# A table of gap between filled and empty levels and outward shift of the neighbours for oxygen vacancies

Using VASP 6.6.1 with PBE, we obtained the gap between filled and empty levels and outward shift of the neighbours of 15 oxygen vacancies, listed below.

| crystal | crystal structure | defect | gap between filled and empty levels (eV) | mean outward shift of neighbours (Å) |
|---|---|---|---|---|
| HfSnO4 | Cmmm | O vacancy (next to 2 Hf and 1 Sn), cell of 23 atoms | 2.074 | -0.118 |
| Y2TaNbO8 | C2 | O vacancy (site 4 of 4), cell of 23 atoms | 0.888 | -0.126 |
| V2O5 | Pnma | O vacancy (site 1 of 4), cell of 27 atoms | 0.000 | 1.200 |
| MgZnGa4O8 | F-43m | O vacancy (next to 3 Ga and 1 Mg), cell of 27 atoms | 1.205 | -0.047 |
| Si3SnO8 | C2 | O vacancy (site 3 of 4), cell of 23 atoms | 3.117 | -0.334 |
| MgZnO2 | Cm | O vacancy (next to 1 Mg and 3 Zn), −2% biaxial strain in the (10-10) plane, cell of 31 atoms | 2.224 | -0.050 |
| HfO2 | P2_1/c | O vacancy (3-fold site), cell of 23 atoms | 1.026 | -0.017 |
| SiO2 | Cm | O vacancy (site 13 of 14), cell of 35 atoms | 5.297 | -0.296 |
| Zn3AlGaO6 | R3m | O vacancy (site 6 of 6), cell of 32 atoms | 1.530 | -0.085 |
| Zn4CdO5 | Cm | O vacancy (site 3 of 5), cell of 29 atoms | 1.472 | -0.174 |
| MgZnSn2O6 | R3 | O vacancy (site 1 of 2), cell of 39 atoms | 1.449 | 0.041 |
| LaAlO3 | R-3c | O vacancy, cell of 39 atoms | 1.494 | 0.011 |
| LaScTa2O8 | Cm | O vacancy (site 6 of 8), cell of 23 atoms | 0.693 | -0.007 |
| CsClO4 | F-43m | O vacancy, cell of 23 atoms | 4.914 | -0.552 |
| Ca4Al6O13 | I-43m | O vacancy (4-fold site), cell of 45 atoms | 1.456 | 0.131 |

The gap between filled and empty levels and the outward shift of the neighbours broadly move in opposite directions: where the gap between filled and empty levels is larger, the outward shift of the neighbours is mostly smaller. An exception appears for the O vacancy in LaAlO3 and the O vacancy in Y2TaNbO8, where the O vacancy in LaAlO3 has the larger gap between filled and empty levels (1.494 eV against 0.888 eV) but a larger outward shift of the neighbours (0.011 Å against -0.126 Å). In this set, the gap between filled and empty levels spans 0.000 eV (the O vacancy in V2O5) to 5.297 eV (the O vacancy in SiO2).